Table of elastic constant C13, Poisson's ratio and Young's modulus for crystals of space group P3m1

For 14 crystals of space group P3m1, we calculated the elastic constant C13, Poisson's ratio and Young's modulus with PBEsol in the unnamed plane-wave code, and the results are gathered in the table below.

\begin{tabular}{lrrr}
\hline
crystal & C13 (GPa) & Poisson's ratio & Young's modulus (GPa) \\
\hline
ZnCd5Se3S3 & 41.01 & 0.3607 & 48.55 \\
Zn6TeSe5 & 35.59 & 0.3078 & 70.94 \\
MgCdO2 & 87.58 & 0.3773 & 79.15 \\
AlWAsC & 105.47 & 0.3660 & 117.87 \\
Si4GeC & 61.73 & 0.2751 & 130.51 \\
MgHfN2 & 76.63 & 0.3356 & 176.54 \\
GaB3As4 & 37.83 & 0.2177 & 189.80 \\
AlGaInN3 & 89.51 & 0.2912 & 211.56 \\
Al5GaN6 & 103.79 & 0.2549 & 292.72 \\
MnFeNi & 129.24 & 0.2787 & 374.28 \\
ZrHfCN & 108.38 & 0.2431 & 384.54 \\
TiTaCN & 149.86 & 0.2726 & 415.90 \\
TiNbMo2N4 & 188.75 & 0.2382 & 534.16 \\
TaMo2CN2 & 216.73 & 0.2521 & 545.05 \\
\hline
\end{tabular}

The highest elastic constant C13 in the table belongs to TaMo2CN2 (216.73 GPa). The lowest elastic constant C13 belongs to Zn6TeSe5 (35.59 GPa). There is a general tendency for the Young's modulus to be higher in crystals whose elastic constant C13 is higher. Not every pair follows this. Although MgCdO2 has a higher elastic constant C13 than GaB3As4 (87.58 GPa against 37.83 GPa), its Young's modulus is lower (79.15 GPa against 189.80 GPa). The mean elastic constant C13 is 133.38 GPa among the 7 crystals that contain nitrogen and 71.21 GPa among the rest.